Mean nearest-neighbour distance and work function of films with (10-10) faces

The following table gives calculated values of mean nearest-neighbour distance and work function for 16 films with (10-10) faces. All calculations used r2SCAN and were run in VASP.

| crystal | crystal structure | film | mean nearest-neighbour distance (Å) | work function (eV) |
|---|---|---|---|---|
| ZrVN2(10-10) | R-3m | 3.6 Å | 1.99 | 3.698 |
| ZrV2N3(10-10) | P-3m1 | 10.5 Å | 2.00 | 4.350 |
| InAuO2(10-10) | R-3m | 5.7 Å | 2.02 | 5.875 |
| Ta2NbC3(10-10) | P-3m1 | 5.4 Å | 2.04 | 4.225 |
| Ta5NbN6(10-10) | P-62m | 13.5 Å | 2.04 | 4.641 |
| InAgO2(10-10) | R-3m | 3.8 Å | 2.06 | 5.430 |
| AlP(10-10) | NiAs type | 12.4 Å | 2.48 | 5.864 |
| Mg2Cu3Si(10-10) | P6_3/mmc | 4.3 Å | 2.52 | 3.937 |
| NiCuSb2(10-10) | P-3m1 | 10.5 Å | 2.53 | 4.571 |
| Cu3AuSn4(10-10) | P-3m1 | 10.8 Å | 2.59 | 4.466 |
| IrRu(10-10) | P-3m1 | 9.4 Å | 2.62 | 5.138 |
| Al5Mo(10-10) | P6_322 | 4.2 Å | 2.62 | 4.477 |
| Ir(10-10) | hcp | 11.8 Å | 2.67 | 5.540 |
| ScAgGe(10-10) | P-62m | 19.7 Å | 2.69 | 3.774 |
| ZrAl2(10-10) | P6_3/mmc | 4.6 Å | 2.72 | 3.829 |
| Hf(10-10) | hcp | 21.9 Å | 3.11 | 3.895 |

The mean nearest-neighbour distance ranges from 1.99 Å for ZrVN2(10-10) to 3.11 Å for Hf(10-10). The work function and the mean nearest-neighbour distance show no clear relation in this table. The work function hardly separates Mg2Cu3Si(10-10) (3.937 eV) from Hf(10-10) (3.895 eV). The mean nearest-neighbour distance does: 2.52 Å against 3.11 Å.